**Computed density and minimum optical phonon frequency of crystals that contain barium**

For 9 crystals that contain barium, we calculated the density and minimum optical phonon frequency with SevenNet-l3i5, using SevenNet. The results are given below.

| crystal | density (g/cm³) | min. optical phonon at Γ (cm⁻¹) |
|---|---|---|
| Ba2TiSnO6 (Fm-3m) | 6.42 | 116 |
| Ba2TiSnO6 (Pmm2) | 6.35 | -233 |
| Ba2NbBiO6 (Pmm2) | 6.08 | -151 |
| Ba2CoNiSe4 (P4mm) | 5.95 | 29 |
| Ba2SrTi3O9 (P-3m1) | 5.60 | -202 |
| BaSrZr2O6 (Fm-3m) | 5.53 | -136 |
| BaSr2Zr3O9 (P4/mmm) | 5.39 | -71 |
| Ba3CaSi8 (Cmmm) | 3.81 | -77 |
| K3Ba (Fm-3m) | 1.46 | 66 |

- The minimum optical phonon frequency and the density show no clear relation in this set.
- The highest density in the set belongs to Ba2TiSnO6 (Fm-3m), at 6.42 g/cm³, while K3Ba has the lowest density, at 1.46 g/cm³.
- Crystals that contain oxygen, 6 in number, have a mean density of 5.89 g/cm³, whereas the others have one of 3.74 g/cm³.

Where the table lists a negative phonon frequency, the frequency is imaginary, and the structure is unstable in the form considered. Whether each of these crystals can be synthesised is not established by such calculations. Some of them exist only on paper.